## Band gap, effective electron mass and maximum zone-centre phonon frequency without LO shift for a set of crystals of four elements

Calculations with PBEsol in the unnamed plane-wave code give the band gap, effective electron mass and maximum zone-centre phonon frequency without LO shift of the 11 crystals of four elements listed here.

| crystal | structure | band gap (eV) | electron mass (mₑ) | max. phonon at Γ, no LO shift (cm⁻¹) |
|---|---|---|---|---|
| Cd2Pb2Te3Se | P3m1 | 1.17 | 0.25 | 148 |
| Mg4TeSe2S | Pm | 1.93 | 0.20 | 335 |
| Al2InSbP2 | P3m1 | 0.51 | 0.11 | 419 |
| BaCdSO | Cmcm | 1.63 | 0.23 | 551 |
| BaSn2PbO6 | Amm2 | 1.07 | 0.23 | 690 |
| ScAl2GaN4 | Pm | 3.17 | 0.31 | 713 |
| HfSnPb2O6 | P4/mmm | 2.40 | 0.28 | 758 |
| YScAl2O6 | P-3m1 | 3.87 | 0.42 | 813 |
| BaSc2ZrO6 | P4/mmm | 1.34 | 0.75 | 824 |
| SiGe2PbO8 | P3m1 | 1.25 | 0.41 | 1111 |
| Ga3AsP2O12 | C2 | 3.82 | 0.57 | 1155 |

The largest effective electron mass in the table belongs to BaSc2ZrO6 (0.75 mₑ), the smallest to Al2InSbP2 (0.11 mₑ). The effective electron mass generally follows the maximum zone-centre phonon frequency without LO shift. A higher maximum zone-centre phonon frequency without LO shift usually comes with a larger effective electron mass, though not in every case. The trend does not hold everywhere. Compared with Cd2Pb2Te3Se, Al2InSbP2 has a higher maximum zone-centre phonon frequency without LO shift (419 cm⁻¹ against 148 cm⁻¹), but its effective electron mass is smaller (0.11 mₑ against 0.25 mₑ). The maximum zone-centre phonon frequency without LO shift does not settle the effective electron mass, as YScAl2O6 and BaSc2ZrO6 show. Their maximum zone-centre phonon frequency without LO shift is close (813 cm⁻¹ against 824 cm⁻¹), while their effective electron mass is 0.42 mₑ against 0.75 mₑ.

Calculations of this kind do not show whether all of these crystals can be made, and some of them exist only on paper.